Survey of band gaps in crystals with the wurtzite structure

This table collects the band gaps of 8 crystals with the wurtzite structure. The values come from LDA calculations carried out in Elk. All structures had been relaxed with r2SCAN before these calculations. Mean atomic masses are taken from the formulas, not from the calculations. Calculations with LDA typically give band gaps smaller than those measured.

| crystal | mean atomic mass (u) | band gap (eV) |
|---|---|---|
| AlSb | 74.4 | 0.908 |
| GeS | 52.3 | 0.900 |
| CdS | 72.2 | 0.880 |
| BSb | 66.3 | 0.783 |
| InP | 72.9 | 0.417 |
| InAs | 94.9 | 0.000 |
| GaSb | 95.7 | 0.000 |
| InSb | 118.3 | 0.000 |

Where the band gap is larger, the mean atomic mass is mostly lower. Compare AlSb and BSb. The band gap is larger for AlSb (0.908 eV) than for BSb (0.783 eV), while the mean atomic mass is higher for AlSb (74.4 u) than for BSb (66.3 u). Averaged over the 3 crystals that contain indium, the band gap is 0.139 eV. The remaining crystals average 0.694 eV.